Calculated surface energy, minimum direct gap and electron affinity of films that contain sulfur

Calculations with PBE in the unnamed plane-wave code provide the surface energy, minimum direct gap and electron affinity of 10 films that contain sulfur, which are set out in the table below.

| crystal | crystal structure | film | surface energy (J/m²) | minimum direct gap (eV) | electron affinity (eV) |
|---|---|---|---|---|---|
| BaLi2GeS4(100) | I-42m | 13.4 Å | 0.40 | 2.171 | 3.9 |
| CdPbSeS(11-20) | R3m | 8.5 Å | 0.25 | 1.893 | 3.5 |
| SnSeS(110) | Imma | 8.1 Å | 0.24 | 0.674 | 5.2 |
| Hg5Te2S3(11-20) | R3m | 4.4 Å | 0.04 | 1.346 | 4.0 |
| MgS2(11-20) | R-3m | 21.9 Å | 0.56 | 1.120 | 4.2 |
| Cd5Se4S(100) | Imm2 | 6.5 Å | 0.31 | 1.510 | 4.2 |
| MgZn3Se2S2(11-20) | P3m1 | 4.0 Å | 0.26 | 2.856 | 3.3 |
| TaAgS3(110) | Cmcm | 9.9 Å | 0.74 | 0.524 | 5.3 |
| Hg3TeS2(11-20) | P3m1 | 6.6 Å | 0.12 | 0.803 | 4.6 |
| Ag2S(100) | Cmcm | 9.2 Å | 0.14 | 1.888 | 3.9 |

The largest minimum direct gap in the table is found for MgZn3Se2S2(11-20), namely 2.856 eV, and the smallest for TaAgS3(110), namely 0.524 eV. The electron affinity and the minimum direct gap tend to run in opposite directions here: a larger electron affinity usually goes together with a smaller minimum direct gap. The comparison between BaLi2GeS4(100) and CdPbSeS(11-20) does not fit this picture. The electron affinity of BaLi2GeS4(100) is 3.9 eV, larger than the 3.5 eV of CdPbSeS(11-20), but the minimum direct gap of BaLi2GeS4(100) is larger, at 2.171 eV compared with 1.893 eV.